Crystals that contain gold: mean nearest-neighbour distance, elastic constant C13 and elastic constant C11

This section collects mean nearest-neighbour distance, elastic constant C13 and elastic constant C11 for 7 crystals that contain gold. The values are results of PBE calculations carried out with GPAW 26.7.0.

```
crystal            mean nearest-neighbour distance (Å)  C13 (GPa)  C11 (GPa)
Cu3AuSO (R3m)                                   1.9601      87.05         86
CuAuSn2 (P-3m1)                                 2.7199      51.33        101
CuAu (P4/mmm)                                   2.7499     126.18        190
AuPt (R-3m)                                     2.8563     145.56        284
CdAu (WC type)                                  2.9223      88.91         83
AgAu (R-3m)                                     2.9304      90.48        150
BaAuBi (P6_3/mmc)                               3.1560      17.23         88
```

There is a general tendency for the elastic constant C11 to be higher in crystals whose elastic constant C13 is higher. Not every pair follows the rule. For CdAu the elastic constant C13 is 88.91 GPa and for CuAuSn2 it is 51.33 GPa, yet the elastic constant C11 of CdAu (83 GPa) is lower than that of CuAuSn2 (101 GPa). Among these crystals, AuPt has the highest elastic constant C11 (284 GPa), while CdAu has the lowest (83 GPa).